# Band gap, volume per atom and density of crystals that contain sulfur: calculated values

I ran PBE calculations in VASP 6.6.1 for 10 crystals that contain sulfur, and the table gives their band gap, volume per atom and density.

| crystal | structure | band gap (eV) | volume per atom (Å³) | density (g/cm³) |
|---|---|---|---|---|
| Cs3HS | Pm-3m | 2.1 | 36.90 | 3.886 |
| NdBi2S3 | Amm2 | 0.1 | 30.61 | 5.953 |
| BeSn2S3 | Pm | 0.7 | 26.55 | 3.571 |
| BeS | WC type | 4.1 | 26.34 | 1.295 |
| GaSi3S2 | P6/mmm | 0.0 | 23.68 | 2.549 |
| MgAlPS4 | I-4 | 0.8 | 23.05 | 2.167 |
| GaS2 | P6/mmm | 0.0 | 19.50 | 3.799 |
| NbTeS4 | I422 | 0.0 | 18.84 | 5.123 |
| ZnS3 | P6_3/mcm | 0.0 | 17.35 | 3.866 |
| Ru2S | antifluorite | 0.0 | 14.06 | 9.220 |

Crystals with a larger band gap mostly have a larger volume per atom as well. Against this trend, BeS has a volume per atom of 26.34 Å³, which is smaller than the 30.61 Å³ of NdBi2S3, although its band gap of 4.1 eV is larger than the 0.1 eV of NdBi2S3. The volumes calculated with PBE tend to be slightly larger than measured, so the densities are slightly underestimated.